## Calculated densities for crystals that contain phosphorus

The table below covers 7 crystals that contain phosphorus. Its columns give the densities. None of these values was measured. They come from PBE calculations in Quantum ESPRESSO 7.5. Unlike the other columns, the mean atomic mass depends only on the formula. Measured volumes are usually a bit smaller than those from PBE. So the densities here are likely slightly too low. These results say nothing about whether each crystal can be made. Some of them exist only on paper.

```
crystal            density (g/cm³)  mean atomic mass (u)
In4Sb3P (P-43m)                5.3                106.94
Ga2In2SbP3 (Amm2)              4.7                 72.97
Sc2Cd2P2C (P-6m2)              4.7                 55.53
ZnSiP2 (I-42d)                 3.3                 38.85
NaAl2P (P6_222)                2.1                 26.98
AlIn7As6P2 (Pm)                5.0                 83.89
Ga6Sb3As2P (Pm)                5.1                 80.37
```

The highest density belongs to In4Sb3P (5.3 g/cm³). The lowest density belongs to NaAl2P (2.1 g/cm³). Crystals with a higher density tend to have a higher mean atomic mass as well. Take Ga6Sb3As2P and AlIn7As6P2. The density of Ga6Sb3As2P is higher, 5.1 g/cm³ against 5.0 g/cm³. But its mean atomic mass is lower, 80.37 u against 83.89 u. In g/cm³, density is 1.6605 times the mean atomic mass in u, divided by the volume per atom in Å³.